The table lists the minimum direct gap, volume per atom and density of 8 crystals that contain yttrium, calculated with rSCAN in VASP. Unlike the other columns, the mean atomic mass was not calculated but taken from the formula.

```
crystal	minimum direct gap (eV)	mean atomic mass (u)	volume per atom (Å³)	density (g/cm³)
Y3Al2BN6 (P3m1)	2.3	34.6	13.6	4.24
YScInN3 (P3m1)	2.4	48.5	12.9	6.26
Y2AlN3 (P-3m1)	1.9	41.1	12.4	5.49
YSc2N3 (P-3m1)	1.1	36.8	12.5	4.91
Y2ScInN4 (P2/m)	1.2	49.2	13.3	6.14
YSc3In2N6 (Amm2)	1.3	44.8	12.4	5.99
LaYO3 (P3m1)	4.9	55.2	14.9	6.14
Cs2NaYBr6 (Fm-3m)	4.7	85.7	36.2	3.93
```

On the whole, the minimum direct gap and the volume per atom rise together, with a larger minimum direct gap mostly matching a larger volume per atom. The tendency does not hold for Y2AlN3 and Y2ScInN4. Although Y2AlN3 has a larger minimum direct gap, 1.9 eV compared with 1.2 eV, its volume per atom of 12.4 Å³ is smaller than the 13.3 Å³ of Y2ScInN4.